We tabulate the elastic constant C11 and band gap for 10 crystals of space group Pa-3. Every entry was calculated. The method is PBEsol, and the program is VASP.

| crystal | C11 (GPa) | band gap (eV) |
|---|---|---|
| GeO2 | 457.7 | 1.138 |
| HfO2 | 423.2 | 3.838 |
| AlN | 381.0 | 2.200 |
| PdP2 | 345.6 | 0.149 |
| OsTe2 | 308.2 | 0.000 |
| RuTe2 | 275.7 | 0.000 |
| AuSb2 | 137.7 | 0.000 |
| GaAs | 123.7 | 0.000 |
| ZnSe2 | 95.6 | 0.678 |
| HgSe2 | 48.8 | 0.000 |

Crystals with a higher elastic constant C11 mostly have a larger band gap as well. This is a tendency, not a strict rule. An exception: OsTe2 has an elastic constant C11 of 308.2 GPa, above the 95.6 GPa of ZnSe2. Its band gap, 0.000 eV, is smaller than the 0.678 eV of ZnSe2.